### Table of band gap and mean nearest-neighbour distance for sheets that contain scandium

All values in the table were calculated with optB88-vdW in CP2K and give the band gap and mean nearest-neighbour distance of 6 sheets that contain scandium.

```
crystal              form  band gap (eV)  mean nearest-neighbour distance (Å)
Sc2As2Te5S   single layer            0.4                                2.679
Sc2SbAsTe5S  single layer            0.4                                2.735
ScCuAsCl         2 layers            0.0                                2.489
Sc2Sb2Te5S   single layer            0.9                                2.801
ScTaS6       single layer            0.0                                2.301
Sc2Te2Se     single layer            0.8                                2.796
```

The crystals with a larger band gap mostly also have a larger mean nearest-neighbour distance.